For 8 crystals that contain zinc, the maximum zone-centre phonon frequency without LO shift, volume per atom and band gap were calculated with AM05, using VASP. The results are given in the following table. The mean atomic mass in the table is not a result of the calculations. It follows directly from the chemical formula.

```
crystal,structure,"max. phonon at Γ, no LO shift (cm⁻¹)",volume per atom (Å³),mean atomic mass (u),band gap (eV)
Zn2NiCu,Pmmm,252,11.9,63.2,0.0
ZnCu,CsCl type,212,12.4,64.5,0.0
KZnF3,cubic perovskite,402,13.6,32.3,3.7
ZnAg,CsCl type,164,15.2,86.6,0.0
ZnS,wurtzite,334,19.4,48.7,2.2
YZn,CsCl type,150,22.0,77.1,0.0
ZnTe,zinc blende,178,28.2,96.5,1.3
Mg3ZnTe4,P-43m,269,32.4,81.1,1.9
```

The maximum zone-centre phonon frequency without LO shift ranges from 150 cm⁻¹ for YZn to 402 cm⁻¹ for KZnF3. In general, the band gap is larger where the maximum zone-centre phonon frequency without LO shift is higher. Against the tendency, Zn2NiCu shows a higher maximum zone-centre phonon frequency without LO shift than ZnTe (252 cm⁻¹ against 178 cm⁻¹) together with a smaller band gap (0.0 eV against 1.3 eV).